### Table of surface energy and mean nearest-neighbour distance for films with (110) faces

The following table contains the calculated surface energy and mean nearest-neighbour distance for 11 films with (110) faces. All values were obtained with SevenNet-0 in SevenNet.

| crystal | crystal structure | film | surface energy (J/m²) | mean nearest-neighbour distance (Å) |
|---|---|---|---|---|
| W(110) | bcc | 15.6 Å | 3.337 | 2.70 |
| Co(110) | fcc | 3.7 Å | 2.580 | 2.26 |
| FeNi(110) | P4/mmm | 8.7 Å | 2.078 | 2.50 |
| NiCu(110) | P4/mmm | 7.1 Å | 1.704 | 2.46 |
| PdPt2(110) | I4/mmm | 3.9 Å | 1.595 | 2.72 |
| TiO2(110) | I4_1/amd | 5.3 Å | 0.926 | 1.83 |
| ThS(110) | rock salt | 8.0 Å | 0.810 | 2.81 |
| GaP(110) | zinc blende | 9.6 Å | 0.691 | 2.35 |
| Al3Cu(110) | P4/mmm | 9.8 Å | 0.668 | 2.62 |
| AlAs(110) | zinc blende | 8.1 Å | 0.583 | 2.44 |
| AgPS3(110) | C2/m | 5.7 Å | 0.015 | 2.12 |

A comparison of the surface energy with the mean nearest-neighbour distance revealed no systematic connection for these crystals. The surface energy was highest for W(110) (3.337 J/m²) and lowest for AgPS3(110) (0.015 J/m²).